Results for crystals of space group I-42m: formation energy and elastic constant C33

Using MACE 0.3.16 and MACE-MPA-0, we obtained the formation energy and elastic constant C33 of 8 crystals of space group I-42m, listed in the table that follows. The mean atomic mass listed alongside is simply derived from each formula.

```
crystal     mean atomic mass (u)  formation energy (eV/atom)  C33 (GPa)
AlCu2AgTe4                    97                     -0.2079       53.9
Zr3TiSe8                      79                     -1.0231      100.3
Hf3NbO8                       63                     -3.4070      325.3
Zr2HfNbO8                     48                     -3.3006      345.4
Li2MnSnS4                     39                     -0.8638       51.0
ZrTiNb2O8                     38                     -2.8930      261.7
Cu2GeO4                       38                     -1.0758       72.0
Al4AsP3                       34                     -0.5964      128.9
```

Zr2HfNbO8 has the highest elastic constant C33 in the table, at 345.4 GPa, and Li2MnSnS4 has the lowest elastic constant C33, at 51.0 GPa. Crystals with a higher formation energy mostly show a lower elastic constant C33, although not every pair need follow this. The trend does not hold for Al4AsP3 and Cu2GeO4. Although the formation energy of Al4AsP3 is higher (-0.5964 eV/atom versus -1.0758 eV/atom), its elastic constant C33 (128.9 GPa) is higher than that of Cu2GeO4 (72.0 GPa).